# Films that contain oxygen and their calculated minimum direct gap, electron affinity and ionisation energy

For 13 films that contain oxygen the table gives minimum direct gap, electron affinity and ionisation energy. The numbers were calculated with LDA, run in VASP 6.6.1. Structure relaxation was done first, with PBE, and the values here build on those structures.

```
crystal         crystal structure                   film  minimum direct gap (eV)  electron affinity (eV)  ionisation energy (eV)
Cu2O(111)                   Pn-3m                  9.9 Å                     0.50                   4.748                    5.25
Ti3S2O4(001)                    –  9 Å, S at the surface                     0.64                   5.789                    6.34
ZnO(10-10)               wurtzite                 11.4 Å                     0.87                   5.361                    6.23
Ge2N2O(010)                Cmc2_1                  8.8 Å                     1.59                   5.295                    6.89
SiGeO4(001)                  P2_1                 21.4 Å                     2.42                   5.936                    8.35
ZrHf3O8(010)                 Cmmm                 10.4 Å                     2.67                   4.712                    7.32
ZrHfO4(010)                  Cmmm                 10.4 Å                     2.79                   4.674                    7.29
Sr2ZrTiO6(100)               I4/m                 11.4 Å                     2.85                   3.568                    6.40
ScTaO4(001)                  P2/c                 10.3 Å                     3.18                   3.877                    7.06
WPbO4(001)                 I4_1/a                 12.3 Å                     3.26                   4.440                    7.67
La4Y2O9(001)                 C2/m                  8.8 Å                     3.54                   1.762                    5.28
LiNbO3(10-11)                   –  9 Å, O at the surface                     3.61                   4.088                    7.64
LaBO3(010)                 P2_1/m                 10.3 Å                     3.67                   3.039                    6.71
```

The minimum direct gap spans from Cu2O(111), at 0.50 eV, to LaBO3(010), at 3.67 eV. Minimum direct gap and electron affinity roughly move against each other: where the minimum direct gap is larger, the electron affinity is mostly smaller. Compare SiGeO4(001) and Cu2O(111). The minimum direct gap of SiGeO4(001) is larger (2.42 eV against 0.50 eV), but its electron affinity is larger (5.936 eV against 4.748 eV). A further case that does not fit is WPbO4(001) against Sr2ZrTiO6(100). Here WPbO4(001) has the larger minimum direct gap, 3.26 eV to 2.85 eV, but its electron affinity is larger, 4.440 eV to 3.568 eV.